Point defects in crystals that contain titanium, computed change in volume per atom, distance to the site's neighbours and density of states near the Fermi level

For 7 point defects in crystals that contain titanium, change in volume per atom, distance to the site's neighbours and density of states near the Fermi level were computed. The method was HISS, and the program was the unnamed code. The table shows the results.

```
crystal	crystal structure	defect	change in volume (%)	mean distance to neighbours (Å)	DOS within 0.4 eV of the Fermi level (states/eV per atom)
Ti5Se4	I4/m	P-doped, cell of 27 atoms	-0.2	2.4942	0.47
Ti2AlC	P6_3/mmc	V-doped, cell of 32 atoms	-1.1	2.0036	0.26
Ti2O	CdI2 type	N-doped, cell of 27 atoms	0.1	2.0867	0.22
TiCr2	cubic Laves	Mo-doped, cell of 24 atoms	1.8	2.4709	0.38
Ti	hcp	Rh-doped, cell of 36 atoms	-0.9	2.8631	0.65
Ti2Cu	I4/mmm	20% Ni	-1.2	2.7455	0.36
Ti2O3	R-3c	16.7% F	1.4	2.2669	0.20
```

Rh-doped Ti has the largest distance to the site's neighbours in the table, 2.8631 Å. The smallest distance to the site's neighbours belongs to V-doped Ti2AlC, with 2.0036 Å. A larger distance to the site's neighbours mostly goes with a higher density of states near the Fermi level. Ti2O3 with 16.7% F and V-doped Ti2AlC break the trend. The distance to the site's neighbours is larger for Ti2O3 with 16.7% F (2.2669 Å) than for V-doped Ti2AlC (2.0036 Å). The density of states near the Fermi level is lower for Ti2O3 with 16.7% F (0.20 states/eV per atom) than for V-doped Ti2AlC (0.26 states/eV per atom).